## Results for films that contain nickel: density of states near the Fermi level and work function

This table contains density of states near the Fermi level and work function of 17 films that contain nickel, computed at the PBE level with VASP. The crystal structures had been relaxed beforehand with PBEsol.

```
crystal	crystal structure	film	DOS within 0.2 eV of the Fermi level (states/eV per atom)	work function (eV)
FeCoNi(010)	Imm2	8.8 Å	1.17	4.6
FeNi3(111)	Cu3Au type	4.0 Å	1.11	5.0
NbAl2Ni(100)	I-4m2	7.5 Å	0.89	4.0
Ni2Ge(11-20)	P6_3/mmc	6.0 Å	0.70	4.8
HfNi2Si2(100)	I4/mmm	9.3 Å	0.70	4.6
CoNiSiGe(110)	Pmm2	8.9 Å	0.65	4.7
CoNiSi2(110)	P4/mmm	9.8 Å	0.57	4.7
AlGaNiRu(110)	P4mm	6.3 Å	0.53	4.7
NiSe(11-20)	R3m	14.8 Å	0.51	4.9
Al4Ni3(001)	C2/m	13.6 Å	0.51	4.4
AlNi(110)	–	12 Å, Al at the surface	0.47	4.8
NiPdSiGe(010)	Pmc2_1	17.8 Å	0.40	4.2
NiSi(100)	Pmmn	10.4 Å	0.38	4.7
NiPt2Te3(001)	C2/m	7.6 Å	0.37	4.6
NiRuSi4(100)	C2/m	12.4 Å	0.35	5.0
Ni2SiGe(001)	P2_1/m	17.0 Å	0.35	4.4
Be3Ni(100)	I4/mmm	9.4 Å	0.30	4.7
```

The density of states near the Fermi level is highest for FeCoNi(010) and lowest for Be3Ni(100), with values of 1.17 states/eV per atom and 0.30 states/eV per atom respectively. Within this set, the density of states near the Fermi level and the work function vary without a clear connection. The 3 crystals that contain cobalt have a mean density of states near the Fermi level of 0.80 states/eV per atom, against 0.54 states/eV per atom for the remaining crystals.